Sheets that contain sulfur and their computed layer spacing, energy above the bulk and density of states near the Fermi level

I calculated the layer spacing, energy above the bulk and density of states near the Fermi level of 10 sheets that contain sulfur with PBE+D3(BJ), using VASP, and put the results in the table below.

```
crystal,form,layer spacing (Å),energy above the bulk (J/m²),DOS within 0.2 eV of the Fermi level (states/eV per atom)
Hf2Te2SeS,2 layers,6.35,0.45,0.185
ZnSiS3,2 layers,8.94,0.45,0.242
Ta2SiS2,2 layers,8.58,0.59,0.346
Ta2ReMoS8,2 layers,5.97,0.58,0.347
ScNbPS2,2 layers,8.78,0.57,0.435
ReWS4,2 layers,6.06,0.61,0.468
HfMoS4,2 layers,5.92,0.53,0.513
Pt2TeS,3 layers,6.40,0.98,0.528
PtTeS,3 layers,5.45,1.01,0.599
TaMoTe2S2,2 layers,6.77,0.62,0.734
```

The energy above the bulk of ReWS4 (0.61 J/m²) is very close to that of TaMoTe2S2 (0.62 J/m²). Their density of states near the Fermi level is not: I get 0.468 states/eV per atom and 0.734 states/eV per atom. As a rough trend, the entries with a higher energy above the bulk also have a higher density of states near the Fermi level. One case that doesn't fit is Ta2SiS2 compared with HfMoS4. The energy above the bulk of Ta2SiS2 is 0.59 J/m² and that of HfMoS4 is 0.53 J/m², but the density of states near the Fermi level of Ta2SiS2 (0.346 states/eV per atom) is lower than the 0.513 states/eV per atom of HfMoS4. Averaged over the 4 crystals that contain tellurium, the energy above the bulk is 0.77 J/m². For the rest it is 0.55 J/m².